Each of the 9 point defects in crystals that contain cadmium in this table comes with its outward shift of the neighbours, defect formation energy and maximum shift of a host atom, as calculated with MACE-MPA-0+D3(BJ) in MACE 0.3.16.

```
crystal      crystal structure                                                      defect  mean outward shift of neighbours (Å)  defect formation energy (eV)  max. shift of a host atom (Å)
MgTi2CdO6                   R3                  Ti vacancy (site 2 of 2), cell of 39 atoms                                 0.222                          14.6                           0.32
Mg2ZnCdTe4                  Pm           Te-on-Mg antisite (site 1 of 2), cell of 32 atoms                                 0.110                           3.0                           0.50
Cd2Sb2O7                 Fd-3m                                Sb vacancy, cell of 43 atoms                                 0.087                          12.1                           0.18
Cd2SnO4                 spinel                                Cd vacancy, cell of 27 atoms                                 0.081                           4.7                           0.17
CaCdO2                  P4/mmm         O vacancy (next to 4 Ca and 2 Cd), cell of 31 atoms                                 0.042                           5.2                           0.10
Zn2CdO3                 Cmc2_1                   O vacancy (site 2 of 3), cell of 23 atoms                                -0.158                           3.5                           0.47
ZnCd3Te2Se2               Cmm2                                Zn vacancy, cell of 31 atoms                                -0.163                           1.5                           0.31
MnCd4S5                    R3m                  Cd vacancy (site 4 of 4), cell of 29 atoms                                -0.176                           2.9                           0.26
Sr4CdHgGe2                R-3m  Sr vacancy (next to 1 Cd, 4 Ge and 3 Hg), cell of 31 atoms                                -0.482                           1.7                           3.32
```

Look down the table and a trend appears: crystals whose outward shift of the neighbours is larger usually have a defect formation energy that is higher. Compare the Te-on-Mg antisite in Mg2ZnCdTe4 with the O vacancy in CaCdO2. The Te-on-Mg antisite in Mg2ZnCdTe4 has a larger outward shift of the neighbours, 0.110 Å against 0.042 Å, and still its defect formation energy, at 3.0 eV, is lower than that of the O vacancy in CaCdO2, at 5.2 eV. The Ti vacancy in MgTi2CdO6 has the largest outward shift of the neighbours in the table, at 0.222 Å, and the Sr vacancy in Sr4CdHgGe2 the smallest, at -0.482 Å. All defects are taken as neutral. Their energies assume that atoms are exchanged with the pure elements.